Below are the band gap and effective hole mass of 10 crystals that contain cadmium. All values come from LDA calculations run in GPAW 26.7.0. Before these calculations, all structures had been relaxed with r2SCAN.

```
crystal               band gap (eV)  hole mass (mₑ)
CaY4CdSe8 (F-43m)             1.109             0.5
ZnCd3Se4 (Pm)                 0.382             0.1
CdPbS2 (P-4m2)                0.929             0.8
ZnBeCdHgS4 (Cm)               0.616             0.3
In2CdSe4 (P-42m)              0.742             0.7
Cd3HgS4 (Cm)                  0.429             0.2
ZnCd2SeS2 (Imm2)              0.821             0.2
GaIn3Cd2S8 (C2)               0.779             0.5
Zn4Be2Cd3Hg3S12 (Cm)          0.567             0.3
Ga2CdS4 (Ama2)                0.823             0.5
```

A larger effective hole mass is, as a rule, accompanied by a larger band gap. ZnBeCdHgS4 and ZnCd2SeS2 go against this tendency. The effective hole mass of ZnBeCdHgS4 is larger (0.3 mₑ against 0.2 mₑ), yet its band gap is smaller: 0.616 eV against 0.821 eV.